Reading a table of crystals that contain copper: maximum zone-centre phonon frequency without LO shift, volume per atom and longitudinal speed of sound

The table below lists the maximum zone-centre phonon frequency without LO shift, volume per atom and longitudinal speed of sound of 12 crystals that contain copper, all calculated with PET-OMat-S in UPET.

```
crystal,structure,"max. phonon at Γ, no LO shift (cm⁻¹)",volume per atom (Å³),longitudinal speed of sound (km/s)
InCuAu2,P4/mmm,147,17.48,3.089
CuAg5Sn2,Pmm2,147,18.69,3.107
MnCuTe2,P-3m1,156,21.86,3.203
In4NiCu7,P-3m1,190,14.97,3.845
NiCuAgSn,Pmm2,203,15.48,3.846
AlCu6Bi,Pmm2,300,14.38,3.874
MnCuAuPt,Pmm2,209,14.96,3.963
Al3InCu2,Fmm2,273,16.19,4.487
CoCu2,I4/mmm,241,11.52,5.106
Al4CuIr5,P4/mmm,424,13.62,5.221
Al3CuPt,P3m1,353,15.74,5.385
Cu2SO,R-3m,312,11.76,5.515
```

At one end of the range of volumes per atom stands MnCuTe2, with 21.86 Å³. At the other end is CoCu2, with 11.52 Å³. As a general tendency, where the longitudinal speed of sound is higher, the volume per atom is smaller. Compare Al3CuPt with AlCu6Bi: Al3CuPt has the higher longitudinal speed of sound, 5.385 km/s as against 3.874 km/s, and yet its volume per atom (15.74 Å³) is larger than that of AlCu6Bi (14.38 Å³).